**Table of formation energy, mean nearest-neighbour distance and density for crystals that contain tantalum**

The table below lists the formation energy, mean nearest-neighbour distance and density of 8 crystals that contain tantalum, as I calculated them with optB88-vdW in CP2K. No calculation was needed for the mean atomic mass, since the formula fixes it.

| crystal | formation energy (eV/atom) | mean atomic mass (u) | mean nearest-neighbour distance (Å) | density (g/cm³) |
|---|---|---|---|---|
| Ta2RuN3 (P-6) | -0.6797 | 84.2 | 2.0553 | 12.149 |
| TiTa2N3 (P-6) | -1.5972 | 75.3 | 2.0683 | 11.212 |
| Hf3Ti2TaN6 (C2/m) | -1.9436 | 74.7 | 2.1887 | 11.466 |
| Ta3Nb2C5 (Immm) | -0.7252 | 78.9 | 2.2295 | 11.706 |
| TaS2 (P6_3/mmc) | -1.3105 | 81.7 | 2.4795 | 6.893 |
| TaPtTe2Se2 (P2/m) | -0.3553 | 131.5 | 2.6672 | 8.064 |
| Ta5Nb (Pmmm) | 0.1661 | 166.3 | 2.7592 | 14.903 |
| Ta3WTe7Se (Pm) | -0.3177 | 141.6 | 2.7865 | 8.646 |

Where the formation energy is higher, the mean atomic mass tends to be higher too. The tendency does not hold for Ta3Nb2C5 and TaS2. The formation energy of Ta3Nb2C5 is higher (-0.7252 eV/atom against -1.3105 eV/atom), but its mean atomic mass (78.9 u) is lower than that of TaS2 (81.7 u). Of the crystals listed, Ta5Nb has the highest formation energy (0.1661 eV/atom) and Hf3Ti2TaN6 the lowest formation energy (-1.9436 eV/atom).